**Crystals of space group C2/m compared by formation energies**

Here we compare 8 crystals of space group C2/m by their formation energies. The values are not measured but calculated, with LDA in VASP 6.6.1. The column for mean atomic mass is included for comparison. It is fixed by the formula rather than obtained from the calculations.

| crystal | mean atomic mass (u) | formation energy (eV/atom) |
|---|---|---|
| ScInBN3 | 35.4 | -0.611 |
| KYAl8 | 34.4 | -0.112 |
| HfTiN2 | 63.6 | -2.178 |
| Y6GaInN8 | 51.9 | -1.586 |
| TaMo3N2 | 82.8 | -0.734 |
| TiMo7 | 89.9 | -0.111 |
| Ti6C5N | 30.1 | -1.166 |
| RbYAl8 | 39.0 | -0.092 |

Ordering the crystals by formation energy does not bring any evident order to their mean atomic mass. The 5 crystals that contain nitrogen have a mean formation energy of -1.255 eV/atom, the others one of -0.105 eV/atom. With a formation energy of -0.112 eV/atom, KYAl8 is very close to TiMo7, at -0.111 eV/atom. The mean atomic mass is another matter: 34.4 u for KYAl8, 89.9 u for TiMo7.